## Results for crystals of three elements: density, band gap, effective electron mass and effective hole mass

The following table summarises density, band gap, effective electron mass and effective hole mass for 10 crystals of three elements. The values were computed in the unnamed code at the HSE06+D3(BJ) level.

| crystal | structure | density (g/cm³) | band gap (eV) | electron mass (mₑ) | hole mass (mₑ) |
|---|---|---|---|---|---|
| Hf3SeS5 | R3 | 6.6 | 1.4 | 0.6 | 0.6 |
| ZnSiSe3 | R-3 | 5.4 | 1.5 | 0.4 | 0.5 |
| Sn3SeS5 | R3 | 4.9 | 2.0 | 0.4 | 0.7 |
| Sn4TeS7 | Fmm2 | 4.4 | 1.1 | 0.2 | 0.9 |
| Ga2SeS4 | C2/m | 3.9 | 2.3 | 0.3 | 0.7 |
| C4S3Br4 | P-1 | 3.1 | 2.5 | 1.5 | 2.8 |
| SiGeS4 | I4_1/a | 3.1 | 2.3 | 0.4 | 0.9 |
| Si3GeS8 | I-42m | 2.8 | 2.4 | 0.4 | 0.9 |
| H9C14I | Pnma | 1.9 | 3.4 | 1.9 | 3.4 |
| MgH6C2 | P2_1/c | 1.2 | 4.9 | 0.5 | 2.0 |

Crystals with a higher density tend to have a smaller band gap, though not without exceptions. The tendency does not hold for ZnSiSe3 compared with Sn4TeS7. With density values of 5.4 g/cm³ and 4.4 g/cm³, their band gaps are 1.5 eV and 1.1 eV, so the band gap of ZnSiSe3 is larger. For MgH6C2, a band gap of 4.9 eV is obtained, the largest in the table. The smallest, 1.1 eV, is obtained for Sn4TeS7.